### On the ionisation energy, electron affinity and minimum direct gap of films that contain phosphorus

The table below lists the ionisation energy, electron affinity and minimum direct gap of 10 films that contain phosphorus, all calculated at the vdW-DF-C09 level with SIESTA. Before these calculations, the structures were relaxed using PBEsol.

| crystal | crystal structure | film | ionisation energy (eV) | electron affinity (eV) | minimum direct gap (eV) |
|---|---|---|---|---|---|
| Ga2PN(11-20) | P3m1 | 3.5 Å | 5.37 | 3.2 | 2.21 |
| Ga3SbP2(11-20) | P3m1 | 8.0 Å | 4.86 | 4.0 | 1.24 |
| Ga2AsP(110) | – | 8 Å, As at the surface | 5.00 | 4.0 | 1.63 |
| Al3Ga2AsP4(11-20) | R3m | 5.8 Å | 5.38 | 5.0 | 0.36 |
| InBAsP(11-20) | P3m1 | 3.7 Å | 5.37 | 4.3 | 1.14 |
| Ga3AsP2(100) | I-4m2 | 7.8 Å | 5.09 | 4.0 | 1.54 |
| AlGa3AsP3(11-20) | R3m | 9.7 Å | 5.22 | 4.4 | 1.33 |
| GaP(110) | zinc blende | 17.3 Å | 5.17 | 4.2 | 1.67 |
| Al2Ga2P3Cl3(100) | C2 | 20.5 Å | 5.50 | 4.3 | 1.35 |
| CdSnP2(11-20) | R3m | 8.3 Å | 5.05 | 4.5 | 0.65 |

The electron affinity is largest for Al3Ga2AsP4(11-20), with 5.0 eV, and smallest for Ga2PN(11-20), with 3.2 eV. In most cases, the crystal with the larger electron affinity of a given pair is the one with the smaller minimum direct gap. Compare GaP(110) with Ga3SbP2(11-20). With 4.2 eV against 4.0 eV, GaP(110) has a larger electron affinity, yet its minimum direct gap of 1.67 eV is larger than the 1.24 eV of Ga3SbP2(11-20). For the other crystals the mean electron affinity is 4.0 eV, while for the 3 that contain aluminium it is 4.6 eV.